For this table we took 9 crystals that contain barium and ran G0W0@PBEsol calculations in VASP 6.6.1 to get their band gaps. The structures we used had already been relaxed with PBE, a different method from the one used here. Mean atomic mass was taken straight from the formula rather than from the calculations.

| crystal | structure | mean atomic mass (u) | band gap (eV) |
|---|---|---|---|
| Ba2ZrSnO6 | P4/mmm | 58 | 4.6 |
| BaSrZrTiO6 | Pmm2 | 46 | 4.1 |
| Ba2ZrTiO6 | P4mm | 51 | 4.0 |
| Ba2TiSnO6 | P4mm | 54 | 3.8 |
| BaSrTi2O6 | P4/mmm | 42 | 3.2 |
| BaZnNF | P4/nmm | 59 | 2.4 |
| BaMg2Sb2 | P-3m1 | 86 | 1.4 |
| BaZnPF | P4/nmm | 63 | 1.2 |
| BaZnAsF | P4/nmm | 74 | 0.9 |

The largest band gap in the table belonged to Ba2ZrSnO6 (4.6 eV), and the smallest band gap belonged to BaZnAsF (0.9 eV). As a tendency rather than a strict rule, the crystals with the higher mean atomic masses had the smaller band gaps. Ba2ZrSnO6 and BaSrTi2O6 were among the cases that broke the trend. With 58 u, Ba2ZrSnO6 had a mean atomic mass that was higher than the 42 u of BaSrTi2O6, and still its band gap of 4.6 eV was larger than the 3.2 eV of BaSrTi2O6. For Ba2ZrSnO6 and BaZnNF the mean atomic mass was practically the same (58 u and 59 u), while the band gap was not, with 4.6 eV for Ba2ZrSnO6 and 2.4 eV for BaZnNF. Swapping one element for the next one down its group, as in BaZnNF 2.4 eV, BaZnPF 1.2 eV, BaZnAsF 0.9 eV, lowered the band gap at each step.